# Computed density and volume per atom of crystals that contain lead

The density and volume per atom in the following table are calculated values. They were obtained with PET-MAD-S 1.6+D3(BJ) in UPET 0.3.1 for 15 crystals that contain lead.

| crystal | structure | density (g/cm³) | volume per atom (Å³) |
|---|---|---|---|
| SrPbAsBr | Pmm2 | 4.356 | 42.8 |
| Cs2Pb2Br3Cl3 | Pmm2 | 4.417 | 38.6 |
| SrPbAsI | Pmm2 | 4.468 | 46.1 |
| Mg2PbI6 | R3m | 5.149 | 36.4 |
| SiPbAs2 | R3m | 5.489 | 29.1 |
| SrPbH4 | P4/nmm | 5.691 | 14.5 |
| SnPbSb2 | R3m | 5.873 | 40.3 |
| PbI2 | R-3m | 5.989 | 42.6 |
| SnPbBiP | R3m | 6.297 | 37.3 |
| SiPbN2 | R3m | 7.277 | 15.0 |
| PbTiO3 | P4mm | 8.005 | 12.6 |
| SiGe2Pb3C6 | P31m | 8.164 | 14.7 |
| Ba2HfPbO6 | P4/mmm | 8.339 | 15.1 |
| PbTiO3 | cubic perovskite | 8.348 | 12.1 |
| HfTiPb2O6 | I4/m | 9.473 | 12.9 |

On the whole, the density falls as the volume per atom rises: where the volume per atom is larger, the density is mostly lower. PbI2 and Mg2PbI6 go against this tendency. The volume per atom is 42.6 Å³ for PbI2 and 36.4 Å³ for Mg2PbI6, so it is larger for PbI2, but the density of PbI2 is higher: 5.989 g/cm³ compared with 5.149 g/cm³. Density is the mean atomic mass divided by the volume per atom. For PbI2 the mean atomic mass is 153.67 u, compared with 113.02 u for Mg2PbI6, and this heavier mass outweighs the larger volume per atom. That is why PbI2 is the denser of the two. Averaged over the 4 crystals that contain oxygen, the density comes to 8.541 g/cm³. The other crystals average 5.743 g/cm³. The highest density in the table belongs to HfTiPb2O6 and the lowest density to SrPbAsBr. Compare SrPbH4 and SiGe2Pb3C6. Their volume per atom is almost equal, at 14.5 Å³ and 14.7 Å³, while the density is 5.691 g/cm³ for SrPbH4 and 8.164 g/cm³ for SiGe2Pb3C6.